Here 6 point defects in crystals that contain selenium are listed with maximum gap near the Fermi level and maximum atomic spin moment. These values were calculated in VASP 6.6.1 with r2SCAN. Relaxation of the structures was done separately, with PBE+D3(BJ).

```
crystal    crystal structure                                                                               defect  max. gap near the Fermi level (eV)  max. spin moment of an atom (μB)
Bi2SeO5                 Aem2                                                           Sn-doped, cell of 32 atoms                               1.535                               0.4
SbSeI                   Pnma                                                           Te-doped, cell of 24 atoms                               0.887                               0.4
WMoSe2S2                P3m1                 Bi-doped, +1.5% biaxial strain in the (0001) plane, cell of 24 atoms                               0.461                               0.2
VSn4Se5S5                 Cm                                                                               10% Cl                               0.291                               1.7
TiSnSeS3                P3m1  S vacancy (site 2 of 3), +1.6% biaxial strain in the (0001) plane, cell of 23 atoms                               0.252                               0.6
WSeS                   P-6m2                                                           Bi-doped, cell of 36 atoms                               0.234                               0.2
```

Sorting the table by the maximum atomic spin moment does not bring the maximum gaps near the Fermi level into any clear order. Of the crystals in the table, Sn-doped Bi2SeO5 has the largest maximum gap near the Fermi level, at 1.535 eV. The smallest maximum gap near the Fermi level belongs to Bi-doped WSeS, at 0.234 eV.